The table lists the formation energy, elastic constant C13 and Poisson's ratio of 13 crystals that contain cadmium, all calculated with PET-OMat-S in UPET.

\begin{tabular}{lrrrr}
\hline
crystal & structure & formation energy (eV/atom) & C13 (GPa) & Poisson's ratio \\
\hline
Mg2Cd3TeS4 & I-4m2 & -0.8916 & 41.7 & 0.35 \\
CdNiTe2 & R-3m & -0.1600 & 44.4 & 0.32 \\
CdNiSn2 & P-3m1 & -0.1154 & 44.8 & 0.31 \\
CrCdTeSe & R3m & -0.2255 & 30.2 & 0.40 \\
Zn3Cd2TeS4 & R3m & -0.6126 & 34.9 & 0.33 \\
HgCdTe2 & P-4m2 & -0.3066 & 27.8 & 0.32 \\
MnCdSe2 & R3m & -0.5101 & 32.6 & 0.37 \\
Cd5Te2S3 & R3m & -0.5288 & 30.4 & 0.35 \\
CdCoC2S6 & R-3 & 0.0949 & 36.3 & 0.32 \\
ZnCd2Te2Se & I-4m2 & -0.5114 & 33.3 & 0.32 \\
CdFe6Si & R-3m & 0.0405 & -6.9 & 0.18 \\
Cd4HgTe5 & I-4 & -0.3994 & 28.9 & 0.33 \\
Mn3Cd2Ni3C2 & P4mm & 0.0127 & 78.2 & 0.29 \\
\hline
\end{tabular}

Of the crystals in the table, Mn3Cd2Ni3C2 has the highest elastic constant C13, at 78.2 GPa, while CdFe6Si has the lowest, at −6.9 GPa. The Poisson's ratio does not follow the elastic constant C13 in any clear way here. The 3 crystals that contain nickel have a mean elastic constant C13 of 55.8 GPa, against 28.9 GPa for the others.